Results for crystals of space group P4/mmm that contain sulfur: heat capacity at 300 K and band gap

The table below lists the heat capacity at 300 K and band gap of 9 crystals of space group P4/mmm that contain sulfur, calculated with PBEsol in VASP 6.6.1.

```
crystal	isobaric heat capacity at 300 K (J/(K·mol of atoms))	band gap (eV)
La2PS	24	0.00
Li4SeS	22	2.80
K4SeS	25	2.19
La2SeS	25	0.00
Ba2TeS	25	1.58
Ca2TeS	25	1.59
LaYS2	24	0.00
BaCaS2	25	2.01
Sr2TeS	25	1.75
```

The band gap did not follow the heat capacity at 300 K in any clear way here.